Listed are 12 crystals of space group Fm-3m that contain fluorine together with their minimum direct gap and density. The values were calculated in GPAW 26.7.0 with r2SCAN. Unlike the other columns, the mean atomic mass is obtained from the formula alone and not from the calculations.

\begin{tabular}{lrrr}
\hline
crystal & mean atomic mass (u) & minimum direct gap (eV) & density (g/cm³) \\
\hline
Na2LiAlF6 & 19.4 & 7.74 & 3.0 \\
Na3ScF6 & 22.8 & 6.61 & 2.6 \\
Na2ScCuF6 & 26.8 & 0.45 & 3.2 \\
RbKCa2F6 & 31.9 & 7.24 & 3.0 \\
AsF3 & 33.0 & 3.07 & 5.7 \\
Rb2NaYF6 & 39.7 & 7.59 & 3.8 \\
Rb2NaRhF6 & 41.1 & 2.49 & 4.4 \\
InF3 & 43.0 & 2.32 & 7.3 \\
K2PbF6 & 44.4 & 4.37 & 4.3 \\
SbF3 & 44.7 & 4.07 & 6.7 \\
CaPbF6 & 45.2 & 4.62 & 3.7 \\
NaTl2RhF6 & 64.9 & 2.31 & 7.0 \\
\hline
\end{tabular}

At the upper end of the density values stands InF3, with 7.3 g/cm³. At the lower end stands Na3ScF6, with 2.6 g/cm³. The density and the mean atomic mass tend to increase together: where the density is higher, the mean atomic mass is mostly higher too. AsF3 and CaPbF6 illustrate that the relation is not strict: AsF3 has the higher density of the two (5.7 g/cm³ against 3.7 g/cm³), yet the lower mean atomic mass (33.0 u against 45.2 u). The lower density of CaPbF6 compared with AsF3 comes from its volume per atom, 20.0 Å³ as opposed to 9.7 Å³, which more than offsets the greater mass of its atoms.